Calculated degree of spin polarisation near the Fermi level and density of states near the Fermi level for 12 crystals that contain nickel follow. Method: LDA, program: SIESTA 5.4.2. The crystal structures used here had been relaxed with r2SCAN. The mass column is derived from the formula alone.

| crystal | degree of spin polarisation (%) | mean atomic mass (u) | DOS within 0.2 eV of the Fermi level (states/eV per atom) |
|---|---|---|---|
| Al2Ni2Cu3Ag3 (Pm) | 12.0 | 68.56 | 0.568 |
| Co6NiPt (P-6m2) | 53.5 | 75.92 | 0.752 |
| CoNi2Ir3Si3 (P3m1) | 5.5 | 93.03 | 0.896 |
| Co6NiPt (Pmm2) | 62.2 | 75.92 | 0.986 |
| FeCo4Ni4 (I4/mmm) | 66.1 | 58.48 | 1.075 |
| Co6NiRu (Pmm2) | 16.5 | 64.17 | 1.213 |
| Al2Co3Ni2Cu3 (Pm) | 62.2 | 53.88 | 1.230 |
| FeCo3Ni (R3m) | 64.6 | 58.27 | 1.236 |
| CoNi6Pd (P4/mmm) | 74.5 | 64.69 | 1.423 |
| CoNi3 (P6_3/mmc) | 78.2 | 58.75 | 1.574 |
| MnNi6Pd (P4/mmm) | 32.6 | 64.19 | 1.587 |
| Ni4Pd (C2/m) | 80.5 | 68.24 | 1.747 |

At the top of the degree of spin polarisation near the Fermi level range is Ni4Pd with 80.5 %. At the bottom is CoNi2Ir3Si3 with 5.5 %. As a rule, the degree of spin polarisation near the Fermi level is higher in crystals whose density of states near the Fermi level is higher. Compare MnNi6Pd and FeCo4Ni4: density of states near the Fermi level is 1.587 states/eV per atom and 1.075 states/eV per atom, degree of spin polarisation near the Fermi level is 32.6 % and 66.1 %. So MnNi6Pd has the higher density of states near the Fermi level but the lower degree of spin polarisation near the Fermi level. Similar density of states near the Fermi level does not mean similar degree of spin polarisation near the Fermi level. Co6NiRu: 1.213 states/eV per atom, 16.5 %. FeCo3Ni: 1.236 states/eV per atom, 64.6 %.